### Calculated lattice parameter a, lattice parameter b and density of crystals of space group Pmmn that contain nitrogen

What follows is a table of lattice parameter a, lattice parameter b and density for 8 crystals of space group Pmmn that contain nitrogen, computed with MACE 0.3.16 at the MACE-MPA-0 level. The mean atomic mass listed here follows from the formula and is therefore independent of the calculations.

```
crystal  mean atomic mass (u)  a (Å)  b (Å)  density (g/cm³)
ScAlN2                     25   3.03   4.40              4.1
TiAl2N3                    24   2.91   4.11              4.5
Ti2CN                      30   3.04   4.27              5.1
Al2GaN3                    28   2.92   4.12              5.2
GaAlN2                     31   2.95   4.15              5.7
Al2RuN3                    33   2.88   4.13              6.2
ZrHfN2                     74   3.18   5.46             10.4
HfNbN2                     75   3.09   5.40             11.1
```

The lattice parameter a ranges from 2.88 Å for Al2RuN3 up to 3.18 Å for ZrHfN2. A larger lattice parameter a mostly goes together with a larger lattice parameter b in this set, with some exceptions. Set against Al2RuN3, TiAl2N3 breaks the pattern: with 2.91 Å its lattice parameter a is larger than the 2.88 Å of Al2RuN3, but with 4.11 Å its lattice parameter b is smaller than the 4.13 Å of Al2RuN3. Averaged over the 5 crystals that contain aluminium, the lattice parameter a is 2.94 Å. For the remaining crystals the mean is 3.10 Å.